**Overview of densities of states near the Fermi level in crystals that contain carbon**

This table lists the densities of states near the Fermi level of 14 crystals that contain carbon, as calculated with vdW-DF-cx in VASP 6.6.1. The crystal structures had been relaxed with PBEsol before these calculations. Unlike the other columns, the mean atomic mass comes directly from the formula.

```
crystal   structure  DOS within 0.2 eV of the Fermi level (states/eV per atom)  mean atomic mass (u)
LiAgB2C2      P-3m1                                                       0.04                 26.74
NaAgB2C2      P-3m1                                                       0.10                 29.42
Si4Ge3C        Amm2                                                       0.13                 42.78
Si4GeC         P3m1                                                       0.14                 32.83
CuAgB2C2      P-3m1                                                       0.17                 36.18
InAgB2C2      P-3m1                                                       0.18                 44.72
SnC7             Cm                                                       0.21                 25.35
Zr3C2      P6_3/mmc                                                       0.22                 59.54
LuC2         I4/mmm                                                       0.23                 66.33
Si2GeC          R3m                                                       0.24                 35.20
YC2          I4/mmm                                                       0.26                 37.64
LaC2         I4/mmm                                                       0.34                 54.31
Ta3C2      P6_3/mmc                                                       0.57                113.37
Ta2NbPC2         Pm                                                       0.58                 84.97
```

The highest density of states near the Fermi level in the table belongs to Ta2NbPC2 (0.58 states/eV per atom), the lowest to LiAgB2C2 (0.04 states/eV per atom). The table shows a tendency for a higher mean atomic mass to go along with a higher density of states near the Fermi level.

Si4Ge3C and SnC7 go against this tendency. The mean atomic mass of Si4Ge3C is higher (42.78 u against 25.35 u), but its density of states near the Fermi level is lower (0.13 states/eV per atom against 0.21 states/eV per atom). Averaged over the 4 crystals that contain boron, the density of states near the Fermi level is 0.12 states/eV per atom. For the rest it is 0.29 states/eV per atom.